Here are 11 crystals of two elements with their electronic permittivity and band gap. None of these numbers were measured. They come from PBEsol calculations run in VASP. A separate method, PBE, was used earlier to relax the crystal structures. The mean atomic mass is not a calculated result. It follows directly from each formula.

\begin{tabular}{lrrrr}
\hline
crystal & structure & mean atomic mass (u) & electronic relative permittivity & band gap (eV) \\
\hline
Si3N4 & P6\_3/m & 20.04 & 4.3 & 4.11 \\
ZnS & wurtzite & 48.72 & 6.0 & 1.95 \\
PbCl2 & rutile & 92.70 & 4.1 & 2.99 \\
CdF2 & rutile & 50.14 & 2.6 & 2.74 \\
PbBr2 & rutile & 122.34 & 5.0 & 2.48 \\
MgF2 & rutile & 20.77 & 2.0 & 6.64 \\
SiC & zinc blende & 20.05 & 7.1 & 1.25 \\
PbI2 & rutile & 153.67 & 6.4 & 1.98 \\
GaN & NiAs type & 41.87 & 9.4 & 1.00 \\
BeF2 & P3\_121 & 15.67 & 1.8 & 8.17 \\
ZnS & P6\_3mc & 48.72 & 6.1 & 1.90 \\
\hline
\end{tabular}

Crystals with a larger band gap mostly have a lower electronic permittivity. The rule is not strict, though. Si3N4 and CdF2 go against the trend. The band gap is 4.11 eV for Si3N4 and 2.74 eV for CdF2. But the electronic permittivity is 4.3 for Si3N4 and 2.6 for CdF2, so it is higher for Si3N4. The electronic permittivity climbs steadily in the series PbCl2 4.1, PbBr2 5.0, PbI2 6.4. Each step replaces one element with the next one down the same group.